Here are the formation energy, mean nearest-neighbour distance and density of 10 crystals of space group Pnma, as obtained from PET-OMat-S calculations with UPET.

```json
[
  {"crystal": "NiGe", "formation energy (eV/atom)": -0.29, "mean nearest-neighbour distance (Å)": 2.3578, "density (g/cm³)": 7.99},
  {"crystal": "Co2Si", "formation energy (eV/atom)": -0.46, "mean nearest-neighbour distance (Å)": 2.3040, "density (g/cm³)": 7.58},
  {"crystal": "CsSnI3", "formation energy (eV/atom)": -1.09, "mean nearest-neighbour distance (Å)": 3.3153, "density (g/cm³)": 4.44},
  {"crystal": "TiSe", "formation energy (eV/atom)": -1.11, "mean nearest-neighbour distance (Å)": 2.5419, "density (g/cm³)": 5.99},
  {"crystal": "Fe3C", "formation energy (eV/atom)": 0.02, "mean nearest-neighbour distance (Å)": 1.9822, "density (g/cm³)": 7.90},
  {"crystal": "ZrP2", "formation energy (eV/atom)": -0.98, "mean nearest-neighbour distance (Å)": 2.5972, "density (g/cm³)": 5.04},
  {"crystal": "PdGe", "formation energy (eV/atom)": -0.45, "mean nearest-neighbour distance (Å)": 2.5179, "density (g/cm³)": 8.94},
  {"crystal": "RhGe", "formation energy (eV/atom)": -0.53, "mean nearest-neighbour distance (Å)": 2.4824, "density (g/cm³)": 9.39},
  {"crystal": "TiPtSi", "formation energy (eV/atom)": -1.00, "mean nearest-neighbour distance (Å)": 2.4824, "density (g/cm³)": 10.03},
  {"crystal": "PtGe", "formation energy (eV/atom)": -0.46, "mean nearest-neighbour distance (Å)": 2.5138, "density (g/cm³)": 13.21}
]
```

There is a tendency for the mean nearest-neighbour distance to be smaller where the formation energy is higher. PdGe has a higher formation energy than RhGe (-0.45 eV/atom vs. -0.53 eV/atom), yet the mean nearest-neighbour distance of PdGe is larger: 2.5179 Å vs. 2.4824 Å.